### Elemental crystals: c-axis Drude plasma energy, bulk modulus, shear modulus and Poisson's ratio

The table below lists the c-axis Drude plasma energy, bulk modulus, shear modulus and Poisson's ratio of 7 elemental crystals, as calculated with PBEsol in GPAW.

| crystal | c-axis Drude plasma energy (eV) | bulk modulus (GPa) | shear modulus (GPa) | Poisson's ratio |
|---|---|---|---|---|
| Tl (hcp) | 8.824 | 37.0 | 6 | 0.4256 |
| Ba (I4/mmm) | 3.023 | 9.4 | 6 | 0.2240 |
| Li (bcc) | 6.721 | 13.8 | 4 | 0.3586 |
| Y (P6_3/mmc) | 3.987 | 42.2 | 26 | 0.2430 |
| Ag (hcp) | 9.061 | 118.0 | 35 | 0.3637 |
| Mg (hcp) | 8.065 | 38.1 | 20 | 0.2719 |
| Na (bcc) | 6.039 | 7.9 | 3 | 0.3405 |

The c-axis Drude plasma energy ranges from 3.023 eV for Ba to 9.061 eV for Ag. Taken as a whole, the data suggest that a higher c-axis Drude plasma energy is usually accompanied by a higher Poisson's ratio. Ag and Tl illustrate that the relation is not strict: Ag has the higher c-axis Drude plasma energy of the two (9.061 eV against 8.824 eV), yet the lower Poisson's ratio (0.3637 against 0.4256).